# Calculated maximum atomic spin moment and gap between filled and empty levels of point defects in crystals that contain oxygen

The table collects PBE0 results from VASP 6.6.1 for the maximum atomic spin moment and gap between filled and empty levels of 9 point defects in crystals that contain oxygen. The calculations start from structures relaxed with r2SCAN.

| crystal | crystal structure | defect | max. spin moment of an atom (μB) | gap between filled and empty levels (eV) |
|---|---|---|---|---|
| MgO | rock salt | Co-doped, cell of 54 atoms | 2.69 | 4.4 |
| Ba6Ni5O15 | R32 | Pt-doped, cell of 26 atoms | 1.70 | 3.0 |
| Zn2Ni3O8 | P6_3mc | Ni-on-Zn antisite (6-fold site), cell of 26 atoms | 1.62 | 2.2 |
| LuYTa2O8 | C2 | W-doped, cell of 24 atoms | 0.76 | 2.6 |
| Cu2O | Pn-3m | Ni-doped, cell of 24 atoms | 0.76 | 2.5 |
| In2CdO4 | spinel | Cd vacancy, cell of 27 atoms | 0.45 | 2.1 |
| ScAlO3 | R32 | Ge-doped, cell of 40 atoms | 0.35 | 1.9 |
| ThSeO | P4/nmm | As-doped, cell of 24 atoms | 0.31 | 1.1 |
| BPO4 | I-4 | Cd-doped, cell of 30 atoms | 0.10 | 0.0 |

The gap between filled and empty levels ranges from 0.0 eV for Cd-doped BPO4 to 4.4 eV for Co-doped MgO. The maximum atomic spin moment mostly increases along with the gap between filled and empty levels: a larger gap between filled and empty levels usually comes with a larger maximum atomic spin moment. The tendency does not hold for W-doped LuYTa2O8 and the Ni-on-Zn antisite in Zn2Ni3O8. With a gap between filled and empty levels of 2.6 eV, W-doped LuYTa2O8 exceeds the Ni-on-Zn antisite in Zn2Ni3O8 (2.2 eV) in this respect, but its maximum atomic spin moment of 0.76 μB is smaller than that of the Ni-on-Zn antisite in Zn2Ni3O8, which is 1.62 μB.